# Density and mean nearest-neighbour distance for crystals of two elements

For 8 crystals of two elements we ran PET-OMat-S calculations in UPET 0.3.1. The table shows the resulting density and mean nearest-neighbour distance. We list the mean atomic mass for reference. It is obtained from the formula alone.

| crystal | density (g/cm³) | mean atomic mass (u) | mean nearest-neighbour distance (Å) |
|---|---|---|---|
| CaHg (CsCl type) | 7.274 | 120.3 | 3.292 |
| InSn5 (F222) | 6.962 | 118.1 | 3.064 |
| Pd2Pt (Immm) | 14.715 | 136.0 | 2.780 |
| TaPt5 (C2/m) | 20.247 | 192.7 | 2.764 |
| VW (P4/mmm) | 13.126 | 117.4 | 2.668 |
| FeMo (Cmme) | 9.132 | 75.9 | 2.526 |
| CrNi2 (Immm) | 8.626 | 56.5 | 2.466 |
| Al2Se3 (P6_1) | 3.762 | 58.2 | 2.409 |

Crystals with a larger mean nearest-neighbour distance tend to have a higher mean atomic mass as well, though not in every case. An example that breaks the pattern: CaHg (mean nearest-neighbour distance 3.292 Å, mean atomic mass 120.3 u) and TaPt5 (mean nearest-neighbour distance 2.764 Å, mean atomic mass 192.7 u). Although the mean nearest-neighbour distance of CaHg is larger, its mean atomic mass is lower. The mean nearest-neighbour distance ranges from 2.409 Å for Al2Se3 up to 3.292 Å for CaHg.